Computed electron affinity and mean nearest-neighbour distance for films with (001) faces that contain oxygen

For 7 films with (001) faces that contain oxygen, the table gives the electron affinity and mean nearest-neighbour distance, all calculated in the unnamed code at the r2SCAN level.

```
crystal,crystal structure,film,electron affinity (eV),mean nearest-neighbour distance (Å)
TiO2(001),rutile,14.6 Å,3.67,1.822
LuGaO3(001),C2/m,6.0 Å,4.07,1.885
CaSO4(001),Cmcm,10.5 Å,1.13,1.618
AgIO4(001),I4_1/a,5.8 Å,6.30,1.890
HfO2(001),Pbca,15.2 Å,3.27,2.052
Ag2CO3(001),P2_1/m,14.8 Å,5.35,1.576
SiO2(001),P4_12_12,21.1 Å,3.83,1.599
```

For this set, the electron affinity and the mean nearest-neighbour distance look largely unrelated.